For 12 crystals of four elements, we report the shear modulus, mean nearest-neighbour distance and bulk modulus as obtained from calculations with PET-OMAD-S, run in UPET. No calculation is needed for the mean atomic mass, which is obtained from the composition given by the formula.

```
crystal       structure  shear modulus (GPa)  mean nearest-neighbour distance (Å)  bulk modulus (GPa)  mean atomic mass (u)
ZrSi4GeN8         F-43m                117.9                                 1.90              261.78                    28
AlWPC              P3m1                 43.9                                 2.11              152.72                    63
Al4In3Sb4As3        R3m                 25.0                                 2.60               51.10                    83
VW2MoSi8            P-1                159.3                                 2.56              201.75                    62
Ga2In3Sb4As         R3m                 22.3                                 2.66               44.87                   105
CsCdIBr2         P4/mmm                 13.4                                 3.02               27.25                   106
CdSnPbSe3          P3m1                 23.0                                 2.91               55.02                   113
Y2ScAlN4           R-3m                107.1                                 2.26              184.13                    38
Mg2HgC3N6          C2/m                 30.5                                 1.49               93.65                    31
Ba2YTaO6          Fm-3m                 79.2                                 2.21              142.54                    64
Ti2VCN2           P-3m1                165.8                                 2.09              278.67                    31
NaLiHgTe2         P-4m2                 11.8                                 2.90               28.95                    97
```

As a rule, though not without exceptions, the crystals whose shear modulus is higher are also those whose bulk modulus is higher. An example that runs the other way is Al4In3Sb4As3, whose shear modulus of 25.0 GPa is higher than the 23.0 GPa of CdSnPbSe3, while its bulk modulus, 51.10 GPa, is lower than the 55.02 GPa found for CdSnPbSe3. The mean shear modulus is 105.3 GPa among the 4 crystals that contain nitrogen and 47.2 GPa among the rest. Among the crystals listed, the highest shear modulus belongs to Ti2VCN2 (165.8 GPa) and the lowest shear modulus to NaLiHgTe2 (11.8 GPa).